### Computed volume per atom and band gap for crystals of space group Pmm2 that contain oxygen

The values in the table are the volume per atom and band gap of 13 crystals of space group Pmm2 that contain oxygen, each calculated with PBEsol in GPAW. The band gaps here came from PBEsol, which usually underestimates them compared with measurement.

```
crystal       volume per atom (Å³)  band gap (eV)
KScZr2O6                     14.05            3.6
NaScHf2O6                    13.59            2.9
Ta2O5                        12.40            2.0
MgZnO2                       11.87            1.5
ZrTiGe2O6                    13.01            1.5
Nb2O5                        12.23            1.4
Nb2AgBiO6                    12.45            0.2
Na2CdGeO4                    11.54            0.0
TiPbSeO2                     17.50            0.0
Ba2LaCu2BiO7                 14.96            0.0
ZrHf2TaO8                    10.78            0.0
YCuTeO                       20.27            0.0
V2O5                         10.55            0.0
```

There was no obvious pattern connecting the volume per atom to the band gap in this set. No crystal in the table exceeded the volume per atom of YCuTeO, which came to 20.27 Å³, and none fell below the 10.55 Å³ of V2O5.